The table holds the band gap and mean nearest-neighbour distance of 10 crystals that contain cadmium. All values are my own calculations with PBEsol, run in SIESTA.

```
crystal             band gap (eV)  mean nearest-neighbour distance (Å)
Cd2HgC3N6 (C2/m)            1.528                               1.5381
ZnCdHg2S4 (P3m1)            0.584                               2.4474
Mg2CdAu (Heusler)           0.000                               2.8927
In2CdGeBi4 (I-42m)          0.000                               2.8291
MgCd3Te4 (Pm)               1.202                               2.7938
MgCdHgTe3 (P3m1)            0.545                               2.8125
MgCd3Se2S2 (Cmm2)           1.282                               2.5315
ScAlCdPt (F-43m)            0.000                               2.8229
MgCd3Te4 (Cc)               1.229                               2.7930
Cd4TeSeS2 (I-4)             0.796                               2.5640
```

Where the band gap is larger, the mean nearest-neighbour distance tends to be smaller, with some exceptions. MgCd3Te4 (Cc) does not fit this: its band gap is larger than that of ZnCdHg2S4 (1.229 eV against 0.584 eV), yet its mean nearest-neighbour distance is larger (2.7930 Å against 2.4474 Å).